## Computed maximum zone-centre phonon frequency without LO shift and mean nearest-neighbour distance for crystals that contain silver

The table below lists the maximum zone-centre phonon frequency without LO shift and mean nearest-neighbour distance of 7 crystals that contain silver, all calculated with PBEsol in SIESTA 5.4.2.

| crystal | structure | max. phonon at Γ, no LO shift (cm⁻¹) | mean nearest-neighbour distance (Å) |
|---|---|---|---|
| MgAg | Cmcm | 238.9 | 2.8051 |
| Ag3Sn | Pmmn | 174.0 | 2.9238 |
| InAgSn | half-Heusler | 138.4 | 2.9196 |
| Li2AgSn | F-43m | 356.9 | 2.8111 |
| AlAg | CsCl type | 198.4 | 2.7729 |
| InAgO | C2/c | 439.5 | 2.1678 |
| YAg | Cmcm | 162.2 | 2.9808 |

The highest maximum zone-centre phonon frequency without LO shift in the table was found for InAgO, at 439.5 cm⁻¹. The lowest maximum zone-centre phonon frequency without LO shift was that of InAgSn, at 138.4 cm⁻¹. A larger mean nearest-neighbour distance tended to go with a lower maximum zone-centre phonon frequency without LO shift in this table. Against this tendency, the maximum zone-centre phonon frequency without LO shift of Li2AgSn (356.9 cm⁻¹) was higher than that of AlAg (198.4 cm⁻¹), even though Li2AgSn had the larger mean nearest-neighbour distance (2.8111 Å against 2.7729 Å).